Using LDA+U in Quantum ESPRESSO, I worked out the volume per atom and density for 11 crystals that contain oxygen, and these calculated values make up the table below. The mean atomic mass is fixed by the formula, so it is not one of the calculated results.

| crystal | volume per atom (Å³) | density (g/cm³) | mean atomic mass (u) |
|---|---|---|---|
| MgZnAl4O8 (F-43m) | 9.249 | 4.2 | 23.26 |
| VCdO3 (Cmcm) | 15.556 | 4.5 | 42.27 |
| Mg5HgO6 (P-6m2) | 11.976 | 4.8 | 34.84 |
| TiGeO4 (Cmmm) | 9.765 | 5.2 | 30.75 |
| SrTiO3 (cubic perovskite) | 11.562 | 5.3 | 36.70 |
| BaCaZrTiO6 (F-43m) | 12.768 | 5.4 | 41.25 |
| Sr2ZrTiO6 (Fm-3m) | 12.600 | 5.4 | 41.03 |
| SrZrO3 (cubic perovskite) | 13.762 | 5.5 | 45.37 |
| ZnCdO2 (Cmmm) | 14.064 | 6.2 | 52.45 |
| HfTiO4 (I-4m2) | 12.414 | 6.5 | 48.39 |
| SrTi2PbO6 (P4/mmm) | 11.769 | 6.9 | 48.65 |

There is a general tendency for the volume per atom to be larger where the mean atomic mass is higher. One exception concerns SrTi2PbO6 and BaCaZrTiO6. The mean atomic mass is higher for SrTi2PbO6 (48.65 u) than for BaCaZrTiO6 (41.25 u), while the volume per atom of SrTi2PbO6, at 11.769 Å³, is smaller than that of BaCaZrTiO6, at 12.768 Å³. A further exception is found with HfTiO4 and VCdO3. Here HfTiO4 has the higher mean atomic mass (48.39 u against 42.27 u), yet its volume per atom is smaller than that of VCdO3 (12.414 Å³ against 15.556 Å³). Of the crystals in the table, VCdO3 has the largest volume per atom (15.556 Å³) and MgZnAl4O8 has the smallest volume per atom (9.249 Å³).